The table lists the shear modulus, longitudinal speed of sound and density of 18 crystals of space group C2/m, calculated with PET-OMat-S in UPET.

```
crystal,shear modulus (GPa),longitudinal speed of sound (km/s),density (g/cm³)
NbW6,122.1,5.04,17.277
NiCuAg2Au4Sn4,18.0,2.98,11.190
Ta2Nb3N5,89.0,6.16,10.735
Ni5Pd2,70.6,5.36,9.862
FeCo2Pd2,56.9,4.93,9.839
HfNb4N5,117.2,6.82,9.159
CoNi2Cu,81.9,5.71,9.034
FeNi4,92.1,5.68,8.825
FeCo2Ni,73.3,5.60,8.720
VW2Si6,149.6,7.03,8.065
Ba2SrCaLi4Bi4,21.3,3.15,5.687
Ta2O5,25.4,4.49,5.625
GaSbO4,49.5,6.24,5.462
KScGa8,19.4,3.75,5.161
Y5Al3N8,75.8,6.39,5.107
FeMoB8,199.5,10.26,4.978
MnSnS2,28.5,4.63,4.720
Li6ZnGa2,9.2,3.87,2.575
```

- Among the listed crystals, the longitudinal speed of sound of FeMoB8 is highest and that of NiCuAg2Au4Sn4 is lowest, with 10.26 km/s and 2.98 km/s respectively.
- In general, a higher shear modulus goes with a higher longitudinal speed of sound in this table, although the relation does not hold for every pair.
- One deviation is found for NbW6 and GaSbO4. The shear modulus is 122.1 GPa for NbW6 and 49.5 GPa for GaSbO4, while the longitudinal speed of sound is 5.04 km/s and 6.24 km/s, so the longitudinal speed of sound of NbW6 is lower despite its higher shear modulus.